Calculated values of surface energy, mean nearest-neighbour distance and density of states near the Fermi level across films that contain titanium

The table below collects the surface energy, mean nearest-neighbour distance and density of states near the Fermi level for 6 films that contain titanium. Every value comes from an r2SCAN+SOC calculation carried out in the unnamed plane-wave code.

| crystal | crystal structure | film | surface energy (J/m²) | mean nearest-neighbour distance (Å) | DOS within 0.2 eV of the Fermi level (states/eV per atom) |
|---|---|---|---|---|---|
| TiMo8(100) | I4/mmm | 9.4 Å | 3.6 | 2.611 | 0.75 |
| Ti3Sn(10-11) | P6_3/mmc | 3.4 Å | 1.9 | 2.645 | 1.48 |
| TiMo(010) | Cmmm | 9.3 Å | 2.3 | 2.663 | 1.10 |
| Hf2TiCN2(001) | I4/mmm | 20.6 Å | 1.2 | 2.189 | 0.26 |
| TiRu2Si(110) | Heusler | 14.7 Å | 2.7 | 2.545 | 0.28 |
| HfTi4N4(001) | I4/m | 6.3 Å | 1.6 | 2.057 | 0.37 |

The density of states near the Fermi level is highest for Ti3Sn(10-11), with 1.48 states/eV per atom, and lowest for Hf2TiCN2(001), with 0.26 states/eV per atom. A larger mean nearest-neighbour distance mostly goes together with a higher density of states near the Fermi level in this set, with some exceptions. An example that runs the other way is TiMo(010), whose mean nearest-neighbour distance of 2.663 Å is larger than the 2.645 Å of Ti3Sn(10-11), while its density of states near the Fermi level, 1.10 states/eV per atom, is lower than the 1.48 states/eV per atom found for Ti3Sn(10-11).